**Computed substitution energy, distance to the site's neighbours and maximum gap near the Fermi level for a set of point defects in crystals that contain nickel**

For 6 point defects in crystals that contain nickel, we report the substitution energy, distance to the site's neighbours and maximum gap near the Fermi level as obtained from calculations with r2SCAN, run in VASP 6.6.1.

```
crystal    crystal structure                      defect  substitution energy (eV)  mean distance to neighbours (Å)  max. gap near the Fermi level (eV)
YNbNi2Sn2                R3m  Ca-doped, cell of 24 atoms                       1.2                           3.0121                               0.361
KNiF3       cubic perovskite  Tl-doped, cell of 30 atoms                       2.5                           2.8669                               3.050
HfNiSn          half-Heusler  Al-doped, cell of 24 atoms                       0.8                           2.5789                               0.511
NiSi3P4                I-42m  In-doped, cell of 32 atoms                       0.6                           2.4724                               0.256
NiF2                  rutile  Fe-doped, cell of 24 atoms                      -0.3                           2.0482                               1.929
Ba6Ni5O15                R32  Pt-doped, cell of 26 atoms                       0.7                           2.0268                               0.680
```

The maximum gap near the Fermi level is largest for Tl-doped KNiF3, with 3.050 eV, and smallest for In-doped NiSi3P4, with 0.256 eV. In this table, the substitution energy and the maximum gap near the Fermi level show no clear relation to each other.

Only neutral defects are included, and their energies are stated for atoms exchanged with the pure elements.